**Crystals that contain silver: density, volume per atom and formation energy**

This table covers 16 crystals that contain silver. Listed are density, volume per atom and formation energy, calculated at the PET-OMAD-S level with UPET. Mean atomic mass comes directly from the chemical formula, not from the calculations.

| crystal | structure | density (g/cm³) | volume per atom (Å³) | formation energy (eV/atom) | mean atomic mass (u) |
|---|---|---|---|---|---|
| AgSb2 | P2_1/c | 6.8 | 28.64 | 0.127 | 117 |
| AgAuSn8 | P2/c | 8.4 | 24.81 | −0.059 | 125 |
| InAgS2 | Aem2 | 5.0 | 24.04 | −0.393 | 72 |
| GaCd2AgS4 | Pmn2_1 | 4.8 | 22.83 | −0.580 | 66 |
| Y3Mg3CuAg2 | Amm2 | 5.2 | 21.94 | −0.082 | 69 |
| AgAuSe | Fddd | 9.7 | 21.93 | 0.033 | 128 |
| SrCuAgGe2 | I-4m2 | 6.9 | 19.48 | −0.364 | 81 |
| InAgS2 | R-3m | 6.2 | 19.15 | −0.394 | 72 |
| Li4Ag2PbBi | R3m | 7.4 | 18.58 | −0.325 | 82 |
| CdAgIrSn | P2_1 | 12.1 | 18.25 | −0.023 | 133 |
| InAg3Au3Sn | P-6m2 | 13.2 | 18.07 | −0.081 | 144 |
| TaAgS3 | Cmcm | 7.1 | 17.89 | −0.749 | 77 |
| InAg3 | Cu3Au type | 10.3 | 17.76 | −0.051 | 110 |
| Nb2Ag | Fmmm | 9.5 | 17.16 | 0.112 | 98 |
| Cu3Ag3Sn2 | Pmm2 | 9.7 | 16.07 | 0.024 | 94 |
| Al2Cu5Ag | R-3m | 7.8 | 12.74 | −0.130 | 60 |

Crystals with a higher mean atomic mass mostly have a higher formation energy as well. An exception: InAg3Au3Sn has a mean atomic mass of 144 u against 98 u for Nb2Ag, so the higher value, but a formation energy of −0.081 eV/atom against 0.112 eV/atom, which is lower.